# Poisson's ratio, longitudinal speed of sound and Debye temperature in a set of crystals of four elements

This brief collects calculated values of Poisson's ratio, longitudinal speed of sound and Debye temperature for 13 crystals of four elements. All calculations were done with PBE+D3(BJ) in the unnamed code.

| crystal | structure | Poisson's ratio | longitudinal speed of sound (km/s) | elastic Debye temperature (K) |
|---|---|---|---|---|
| CdBiBrO2 | P2_1/m | 0.3322 | 3.097 | 190.3 |
| Ba2ScNbO6 | Fm-3m | 0.2405 | 6.798 | 545.0 |
| ZrHf2Te2S4 | C2/m | 0.2115 | 3.163 | 215.4 |
| Li3AgAuH5 | Imm2 | 0.3183 | 3.288 | 269.8 |
| ScInSiS | P3m1 | 0.3160 | 4.685 | 281.0 |
| SrHgPBr | Pmm2 | 0.2743 | 2.713 | 162.8 |
| Ba2LaNbO6 | C2/m | 0.3453 | 5.397 | 347.6 |
| YBiS2O | P4/nmm | 0.3059 | 4.375 | 278.8 |
| ScInCS | P3m1 | 0.3473 | 4.671 | 276.4 |
| Ba2NbAlO6 | Fm-3m | 0.2478 | 6.832 | 560.6 |
| Al2PBrCl2 | P2/m | 0.2787 | 3.107 | 191.8 |
| Mg2SiSnO6 | R3 | 0.2566 | 7.794 | 683.4 |
| ZnCdSn2O6 | R3 | 0.3608 | 5.341 | 361.2 |

The Debye temperature is highest for Mg2SiSnO6 and lowest for SrHgPBr, with values of 683.4 K and 162.8 K. Crystals with a higher longitudinal speed of sound tend to have a higher Debye temperature as well. The trend does not hold for Ba2LaNbO6 and ZnCdSn2O6. Although Ba2LaNbO6 has a higher longitudinal speed of sound (5.397 km/s versus 5.341 km/s), its Debye temperature is lower, at 347.6 K compared with 361.2 K. Of the crystals listed, 3 contain bromine. Their mean Debye temperature is 181.6 K, compared with 381.9 K for the others.